Using GFN1-xTB as implemented in tblite, we computed the elastic constant C12 and transverse speed of sound of 8 crystals of space group Fm-3m, and the table shows them side by side.

```json
[
  {"crystal": "Pt7Sn", "C12 (GPa)": 191, "transverse speed of sound (km/s)": 0.85},
  {"crystal": "AlPd7", "C12 (GPa)": 133, "transverse speed of sound (km/s)": 1.42},
  {"crystal": "Ir7Sb", "C12 (GPa)": 144, "transverse speed of sound (km/s)": 2.47},
  {"crystal": "Ir7W", "C12 (GPa)": 145, "transverse speed of sound (km/s)": 2.48},
  {"crystal": "TiIr7", "C12 (GPa)": 122, "transverse speed of sound (km/s)": 2.63},
  {"crystal": "Rh7W", "C12 (GPa)": 156, "transverse speed of sound (km/s)": 2.80},
  {"crystal": "Rh7Sn", "C12 (GPa)": 164, "transverse speed of sound (km/s)": 2.89},
  {"crystal": "TiRh7", "C12 (GPa)": 128, "transverse speed of sound (km/s)": 3.04}
]
```

Across the table, elastic constants C12 run from 122 GPa for TiIr7 to 191 GPa for Pt7Sn. Knowing the elastic constant C12 of a crystal here says little about its transverse speed of sound.